### Calculated elastic constant C13, c-axis lattice thermal conductivity at 300 K, elastic constant C44 and longitudinal speed of sound of crystals of three elements

The table lists the elastic constant C13, c-axis lattice thermal conductivity at 300 K, elastic constant C44 and longitudinal speed of sound of 15 crystals of three elements, calculated with PBEsol in the unnamed plane-wave code.

| crystal | C13 (GPa) | c-axis lattice thermal conductivity at 300 K (W/(m K)) | C44 (GPa) | longitudinal speed of sound (km/s) |
|---|---|---|---|---|
| GaIn6Sb7 (R3m) | 25 | 8.13 | 19.1 | 3.57 |
| MgHgTe2 (P3m1) | 26 | 1.71 | 9.8 | 3.05 |
| Ga3In2Sb5 (R3m) | 26 | 7.08 | 22.6 | 3.78 |
| Ga2SbAs (P3m1) | 29 | 11.21 | 30.6 | 4.39 |
| Hg5Te4Se (R3m) | 29 | 1.21 | 12.1 | 2.79 |
| In6SbP5 (P3m1) | 34 | 6.09 | 23.0 | 4.42 |
| SnPb6Te7 (R-3m) | 35 | 1.90 | 46.2 | 3.19 |
| GaIn6P7 (R3m) | 39 | 30.82 | 29.8 | 4.91 |
| GaAgSe2 (I-42d) | 52 | 1.20 | 23.1 | 3.85 |
| LaLuO3 (P-6m2) | 53 | 14.96 | 31.5 | 5.15 |
| Al4GaP5 (I-4) | 65 | 34.96 | 60.7 | 7.42 |
| LiTaO3 (R3c) | 83 | 7.31 | 92.4 | 5.75 |
| Al6AsN5 (P31m) | 87 | 48.43 | 83.6 | 9.03 |
| ScAl5N6 (P3m1) | 114 | 37.82 | 66.3 | 9.58 |
| Zr3Ge3N8 (R-3m) | 135 | 7.33 | 62.9 | 7.11 |

With 48.43 W/(m K), Al6AsN5 has the highest c-axis lattice thermal conductivity at 300 K in the table, while GaAgSe2 has the lowest, 1.20 W/(m K). Crystals with a higher c-axis lattice thermal conductivity at 300 K mostly also have a higher longitudinal speed of sound. This does not hold for GaIn6Sb7 and In6SbP5: GaIn6Sb7 has the higher c-axis lattice thermal conductivity at 300 K of the two, 8.13 W/(m K) compared with 6.09 W/(m K), while its longitudinal speed of sound of 3.57 km/s is lower than the 4.42 km/s of In6SbP5. Ga2SbAs and LiTaO3 form another exception. Although Ga2SbAs has a higher c-axis lattice thermal conductivity at 300 K than LiTaO3 (11.21 W/(m K) and 7.31 W/(m K)), the longitudinal speed of sound of Ga2SbAs (4.39 km/s) is lower than that of LiTaO3 (5.75 km/s). Of the crystals in the table, 3 contain aluminium. Their mean c-axis lattice thermal conductivity at 300 K is 40.40 W/(m K), while that of the others is 8.25 W/(m K).